Using CP2K 2026.2, the densities of states near the Fermi level were calculated at the optB88-vdW level for 12 crystals that contain silicon, and the values are summarised in the following table. The geometries were taken from earlier relaxations performed with PBEsol. The mean atomic mass is not a calculated quantity but follows directly from the chemical formula. These calculations cannot establish whether every crystal considered here can actually be synthesised. Some are known only as hypothetical structures.

| crystal | DOS within 0.2 eV of the Fermi level (states/eV per atom) | mean atomic mass (u) |
|---|---|---|
| TaSi2 (P6_222) | 0.33 | 79.0 |
| ZrTi3Si2Ge2 (Pmm2) | 0.46 | 54.5 |
| HfTi2TaSi4 (Pmmm) | 0.54 | 70.9 |
| Ni4SiGe3 (Cm) | 0.36 | 60.1 |
| NbSi4C5 (P3m1) | 0.23 | 26.5 |
| Ni2Pd3PtSi3 (Amm2) | 0.21 | 79.6 |
| WMoSi4 (C2/m) | 0.08 | 65.4 |
| SiC (WC type) | 0.28 | 20.0 |
| Si2GeC (Cm) | 0.12 | 35.2 |
| WMoSi4 (P4/mmm) | 0.09 | 65.4 |
| ZrNb3Si2Ge2 (Pmm2) | 0.51 | 71.4 |
| Pt2SiGe (P2_1/m) | 0.25 | 122.7 |

No clear relationship between the density of states near the Fermi level and the mean atomic mass is apparent in this table. Values of the density of states near the Fermi level range from 0.08 states/eV per atom for WMoSi4 (C2/m) to 0.54 states/eV per atom for HfTi2TaSi4.